Using VASP 6.6.1 with PBE+U, the volume per atom and formation energy were calculated for 8 crystals of space group P2_1/c. The table shows the results.

```
crystal      volume per atom (Å³)  formation energy (eV/atom)
MnCo2P2O8                    11.9                      −2.284
Na2LiFeF6                    11.8                      −2.946
Ca2NiIrO6                    11.7                      −2.135
V2P2O7                       11.6                      −2.599
K6V2O7                       19.5                      −2.121
Cs2Li4Fe2O5                  17.5                      −1.690
Fe3ReO6                      11.2                      −1.673
Ba4V2O7                      17.3                      −2.821
```

At the top of the range of volume per atom is K6V2O7 with 19.5 Å³. At the bottom is Fe3ReO6 with 11.2 Å³. For these crystals, the formation energy does not follow the volume per atom in any clear way.